# Computed volume per atom, density and maximum atomic spin moment of crystals of space group I4mm

Using the unnamed code with r2SCAN, I obtained volume per atom, density and maximum atomic spin moment for 9 crystals of space group I4mm. These are listed in the table.

```
crystal    volume per atom (Å³)  density (g/cm³)  max. spin moment of an atom (μB)
SrEuCuO4                   12.6              6.9                              6.16
SrMnOsO4                   12.8              7.4                              3.99
KNaFeF4                    14.8              3.1                              3.35
Fe2CoPt2                   13.3             14.0                              3.35
Fe2CoPd2                   13.2              9.6                              3.34
Fe2CoNi2                   11.3              8.4                              3.13
SrMn2BiO6                  11.6              7.2                              2.95
Sr3ZrRuO7                  14.1              5.6                              1.22
TiAlRu                     14.7              6.6                              0.58
```

Within this set, the maximum atomic spin moment does not follow the density in any recognizable manner. The largest maximum atomic spin moment in the table belongs to SrEuCuO4 (6.16 μB), the smallest to TiAlRu (0.58 μB).